This table covers 12 films with (110) faces. For each of them it gives the work function, surface energy and mean nearest-neighbour distance. The values come from PBEsol calculations run in VASP 6.6.1.

\begin{tabular}{lrrrrr}
\hline
crystal & crystal structure & film & work function (eV) & surface energy (J/m²) & mean nearest-neighbour distance (Å) \\
\hline
Al5Ni4Pt(110) & P4/mmm & 8.2 Å & 4.8 & 1.7 & 2.444 \\
LuZnInNi(110) & F-43m & 6.9 Å & 4.0 & 1.2 & 2.664 \\
VPtSi(110) & half-Heusler & 4.1 Å & 4.6 & 2.0 & 2.391 \\
WMoSi4(110) & P4/mmm & 6.8 Å & 4.3 & 2.5 & 2.543 \\
YInN2(110) & P4/mmm & 9.5 Å & 3.7 & 0.9 & 2.314 \\
Ni3Pd(110) & Pmmm & 4.1 Å & 5.2 & 2.0 & 2.429 \\
SrCd(110) & CsCl type & 11.2 Å & 2.8 & 0.6 & 3.324 \\
AuSn3(110) & P4/mmm & 6.3 Å & 4.2 & 0.6 & 2.751 \\
LaO(110) & rock salt & 5.4 Å & 2.6 & 1.5 & 2.467 \\
ZnAlPd(110) & half-Heusler & 4.1 Å & 4.3 & 1.2 & 2.477 \\
PtRh(110) & P4/mmm & 7.7 Å & 5.5 & 2.5 & 2.672 \\
AlNi(110) & CsCl type & 8.1 Å & 4.8 & 1.8 & 2.431 \\
\hline
\end{tabular}

The largest work function in the table belongs to PtRh(110), with 5.5 eV. The smallest belongs to LaO(110), with 2.6 eV. The table shows a tendency. A larger work function usually comes with a higher surface energy. Compare AuSn3(110) with LaO(110). AuSn3(110) has the larger work function of the two, 4.2 eV against 2.6 eV. Its surface energy is still lower, 0.6 J/m² against 1.5 J/m². This pair is an exception.